For 14 crystals of three elements, the table gives the Poisson's ratio and volume per atom obtained from SevenNet-0 calculations in SevenNet 0.13.0.

```
crystal    structure  Poisson's ratio  volume per atom (Å³)
CsGaCl3        Fm-3m           0.2794                 29.78
TiTaMo2         Imm2           0.4149                 16.52
Zr3Nb3Hg2       P321           0.3955                 20.37
NiCu2Sn       P2_1/m           0.4244                 13.76
Zr3Hf2N5      I4/mmm           0.3379                 12.06
NiSb2O6        P-31m           0.3004                 11.85
Al4NiAg3        R-3m           0.3911                 15.79
Nb2CN         P4/mmm           0.3326                 11.19
HfTi4N5         Immm           0.3072                 10.08
ZrMoN2        P4/nmm           0.4086                 11.19
ZrHf4Al3       P-6m2           0.3982                 20.19
Mn3ZnGe2      P6/mmm           0.2983                 14.91
GaIn4As5        Imm2           0.3133                 28.42
SnSiO4            Pc           0.1830                 18.52
```

Across this set, the volume per atom does not follow the Poisson's ratio in any clear way.